This section reports calculated values of the elastic constant C13, elastic constant C11 and formation energy for 11 crystals that contain bismuth. All calculations were carried out in UPET at the PET-OMat-S level.

| crystal | structure | C13 (GPa) | C11 (GPa) | formation energy (eV/atom) |
|---|---|---|---|---|
| Cd2Bi | P6/mmm | 15.0 | 79 | 0.1133 |
| MoBiN3 | P4mm | 41.2 | 160 | 0.1038 |
| HgPbBi2 | P4/mmm | 35.2 | 48 | 0.1037 |
| GaCd6Bi | R-3m | 27.2 | 49 | 0.0799 |
| GaInBi2 | P3m1 | 17.6 | 54 | 0.0536 |
| Au5Bi | R32 | 104.7 | 127 | 0.0290 |
| Ag2Au3Bi | R32 | 88.0 | 105 | 0.0181 |
| NaGe2BiP4 | I-4 | 37.4 | 99 | 0.0157 |
| Al5BiP4 | I-4 | 51.3 | 118 | -0.4400 |
| KMgBi | P4/nmm | 10.8 | 43 | -0.4608 |
| Y2CoAgBi2 | R3m | 47.3 | 112 | -0.4625 |

- The data suggest that elastic constant C13 and elastic constant C11 are linked, in the sense that a higher elastic constant C11 is mostly found together with a higher elastic constant C13.
- The trend does not hold for all pairs. The elastic constant C13 of HgPbBi2 is higher than that of Cd2Bi (35.2 GPa against 15.0 GPa), but its elastic constant C11 is lower (48 GPa against 79 GPa).
- The crystals MoBiN3 and KMgBi mark the two ends of the range in elastic constant C11, with 160 GPa and 43 GPa, respectively.